### Results for sheets that contain zinc: mean nearest-neighbour distance and band gap

Below are calculated values of the mean nearest-neighbour distance and band gap for 16 sheets that contain zinc. The method is PBE, and the program is SIESTA 5.4.2.

| crystal | mean nearest-neighbour distance (Å) | band gap (eV) |
|---|---|---|
| ZnSnPCl | 2.62 | 0.5 |
| CaZnCl4 | 2.56 | 4.3 |
| ZnCdCl4 | 2.55 | 4.2 |
| MgZnCl4 | 2.52 | 4.8 |
| Ta2ZnSe5 | 2.52 | 0.0 |
| ZnCl2 | 2.51 | 4.8 |
| Ta4ZnNiSe10 | 2.48 | 0.0 |
| Zn2PI | 2.45 | 1.4 |
| Zn2PBr | 2.40 | 0.7 |
| Zn2PCl | 2.37 | 0.5 |
| ZnCuPCl | 2.34 | 0.0 |
| ZnNiPCl | 2.29 | 0.0 |
| ZnSn5O6 | 2.18 | 2.7 |
| ZnSn2O3 | 2.16 | 2.1 |
| ZnO | 2.02 | 1.1 |
| ZnWO4 | 1.87 | 3.5 |

The data give no clear trend between the mean nearest-neighbour distance and the band gap.